Minimum direct gap and electronic permittivity of crystals that contain zirconium: calculated values

Calculated values of the minimum direct gap and electronic permittivity are reported here for 10 crystals that contain zirconium. All calculations were carried out in VASP at the PBE level.

```json
[
  {"crystal": "ZrSi3O8", "structure": "P3", "minimum direct gap (eV)": 5.094, "electronic relative permittivity": 2.3},
  {"crystal": "ZrO2", "structure": "Pbcn", "minimum direct gap (eV)": 4.235, "electronic relative permittivity": 5.1},
  {"crystal": "Ca2ZrHfO6", "structure": "P4mm", "minimum direct gap (eV)": 3.877, "electronic relative permittivity": 4.2},
  {"crystal": "ZrHfO4", "structure": "Cmmm", "minimum direct gap (eV)": 3.655, "electronic relative permittivity": 4.9},
  {"crystal": "BaZrO3", "structure": "I4/mcm", "minimum direct gap (eV)": 3.122, "electronic relative permittivity": 4.9},
  {"crystal": "ZrHfPb2O6", "structure": "Cm", "minimum direct gap (eV)": 3.068, "electronic relative permittivity": 5.8},
  {"crystal": "Ba2ZrPbO6", "structure": "Fm-3m", "minimum direct gap (eV)": 1.984, "electronic relative permittivity": 5.3},
  {"crystal": "Ce2ZrO6", "structure": "I4/mmm", "minimum direct gap (eV)": 1.965, "electronic relative permittivity": 7.3},
  {"crystal": "ZrCoBi", "structure": "half-Heusler", "minimum direct gap (eV)": 1.667, "electronic relative permittivity": 20.9},
  {"crystal": "ZrHfGe2O6", "structure": "P4/mmm", "minimum direct gap (eV)": 1.422, "electronic relative permittivity": 8.4}
]
```

For ZrSi3O8 a minimum direct gap of 5.094 eV was obtained, the largest in the set, and for ZrHfGe2O6 one of 1.422 eV, the smallest. Where the electronic permittivity is higher, the minimum direct gap is mostly smaller. Against the trend, a higher electronic permittivity is found for ZrO2 than for ZrHfO4 (5.1 and 4.9), whereas the minimum direct gap of ZrO2 is larger: 4.235 eV, compared with 3.655 eV.